Computed values of formation energy and density for crystals of space group P6_3/mmc that contain tellurium

VASP 6.6.1 calculations at the LDA level were carried out for 8 crystals of space group P6_3/mmc that contain tellurium, and the resulting formation energy and density are tabulated below. Unlike the other values, the mean atomic mass follows from the chemical formula.

| crystal | formation energy (eV/atom) | density (g/cm³) | mean atomic mass (u) |
|---|---|---|---|
| HgTe | 0.01 | 8.4 | 164.09 |
| AlInTe3 | −0.16 | 5.7 | 104.92 |
| ZnTe | −0.16 | 5.9 | 96.49 |
| CdTe | −0.21 | 6.2 | 120.00 |
| InTe | −0.27 | 5.9 | 121.21 |
| GaTe | −0.29 | 5.7 | 98.66 |
| MgTe | −0.78 | 4.1 | 75.95 |
| SmTe | −1.41 | 5.9 | 138.98 |

Of all entries, the density is highest for HgTe (8.4 g/cm³) and lowest for MgTe (4.1 g/cm³). Where the density is higher, the mean atomic mass is, as a rule, higher too. Against this trend, the mean atomic mass of ZnTe (96.49 u) is lower than that of AlInTe3 (104.92 u), even though the density of ZnTe (5.9 g/cm³) is higher than that of AlInTe3 (5.7 g/cm³). CdTe and SmTe also depart from the tendency. Although a higher density is found for CdTe (6.2 g/cm³ against 5.9 g/cm³), its mean atomic mass is lower, with 120.00 u against 138.98 u for SmTe. SmTe is the less dense of the two, although its atoms are heavier. This is explained by the room they take up: the volume per atom is 38.91 Å³ for SmTe against 31.89 Å³ for CdTe. Since density is the mean atomic mass divided by the volume per atom, the larger volume outweighs the heavier atoms.

With LDA, volumes usually come out slightly smaller than measured, so that densities are slightly too high.